## Crystals that contain oxygen: computed density and band gap

Here are the calculated density and band gap for 14 crystals that contain oxygen, obtained with r2SCAN+D4 in VASP. The mean atomic mass in the table is not a calculated result. It follows from the formula.

```
crystal         structure  mean atomic mass (u)  density (g/cm³)  band gap (eV)
CaH2O2              P-3m1                    15             2.33           4.93
Li4H4SeSO10            P1                    15             2.43           5.16
LiAlO2               R-3m                    16             3.46           7.59
LiAsO3                R-3                    26             4.62           4.63
Li5BiO              F-43m                    37             3.54           0.52
AgNO2                Imm2                    38             4.95           1.34
Cu2O         antifluorite                    48             7.25           0.00
GaAgO2               R-3m                    52             7.31           1.10
Rb2O         antifluorite                    62             4.06           1.85
BaO             rock salt                    77             6.03           2.35
BaO             NiAs type                    77             6.25           2.90
In2O                Pn-3m                    82             6.47           0.00
AgBiO2               R-3m                    87             7.95           1.15
Bi2SO2             I4/mmm                    96             9.16           1.18
```

- In most cases, the crystal with the larger band gap has the lower density.
- BaO (NiAs type) and Li5BiO go against this. The band gap of BaO (NiAs type) is larger (2.90 eV against 0.52 eV), but its density is higher (6.25 g/cm³ against 3.54 g/cm³).
- Bi2SO2 and In2O do not fit the tendency either. With 1.18 eV, the band gap of Bi2SO2 is larger than the 0.00 eV of In2O, but the density of Bi2SO2 is higher, at 9.16 g/cm³ against 6.47 g/cm³.
- The 4 crystals that contain lithium have a mean band gap of 4.47 eV. For the others the mean is 1.68 eV.